Using Quantum ESPRESSO with PBE+D3(BJ), the effective electron mass and Young's modulus were calculated for each of 11 crystals that contain selenium, and the table records the results.

| crystal | structure | electron mass (mₑ) | Young's modulus (GPa) |
|---|---|---|---|
| AlGaSeS | P3m1 | 0.54 | 50 |
| SnSe2 | CdI2 type | 0.26 | 49 |
| InSe | P6_3/mmc | 0.07 | 36 |
| In2SeS | R3m | 0.10 | 40 |
| GaInSe2 | R3m | 0.07 | 44 |
| Sn3Se4S2 | R3 | 0.29 | 52 |
| GaInSeS | R3m | 0.12 | 47 |
| In4SeS3 | P3m1 | 0.12 | 40 |
| Al4SeS3 | P3m1 | 0.52 | 51 |
| SnSeS | P3m1 | 0.32 | 54 |
| Al2TeSe | R3m | 0.35 | 44 |

As a rule, though not without exceptions, the crystals with the larger effective electron mass were also those with the higher Young's modulus. Comparing AlGaSeS with SnSeS gave a counterexample. The effective electron mass of AlGaSeS, 0.54 mₑ, was larger than that of SnSeS, 0.32 mₑ, whereas its Young's modulus, 50 GPa, was lower than the 54 GPa found for SnSeS.